For 13 crystals that contain molybdenum, the Grüneisen parameter, basal-plane thermal expansion coefficient at 300 K and heat capacity at 300 K were calculated with PBEsol in VASP. The results follow.

| crystal | structure | Grüneisen parameter at 300 K | basal-plane thermal expansion coefficient at 300 K (×10⁻⁶/K) | isobaric heat capacity at 300 K (J/(K·mol of atoms)) |
|---|---|---|---|---|
| WMoC2 | P-3m1 | 1.83 | 5.86 | 19 |
| NbMo2 | I4/mmm | 1.52 | 4.84 | 24 |
| WMoSi4 | P4/mmm | 1.67 | 6.22 | 21 |
| WMo | P4/nmm | 1.68 | 4.90 | 24 |
| WMo3 | P4/mmm | 1.68 | 5.13 | 24 |
| MoP | NiAs type | 1.74 | 6.45 | 22 |
| TaW2Mo | P4/mmm | 1.62 | 4.65 | 24 |
| TaNbMo2 | P4/mmm | 1.65 | 5.60 | 24 |
| TiMoN2 | P-6m2 | 1.52 | 5.24 | 18 |
| ZrMoN2 | P-6m2 | 1.78 | 17.39 | 20 |
| MoC | P6_3/mmc | 1.29 | 2.85 | 18 |
| NiRu2Mo | P-6m2 | 2.31 | 8.03 | 25 |
| TaMo3 | P4/mmm | 1.59 | 4.64 | 24 |

NiRu2Mo shows the largest Grüneisen parameter of the set, 2.31, and MoC the smallest, 1.29. Where the Grüneisen parameter is larger, the basal-plane thermal expansion coefficient at 300 K is mostly larger too. WMo and TaNbMo2 depart from this. WMo has the larger Grüneisen parameter (1.68 against 1.65), yet its basal-plane thermal expansion coefficient at 300 K is smaller (4.90 ×10⁻⁶/K against 5.60 ×10⁻⁶/K).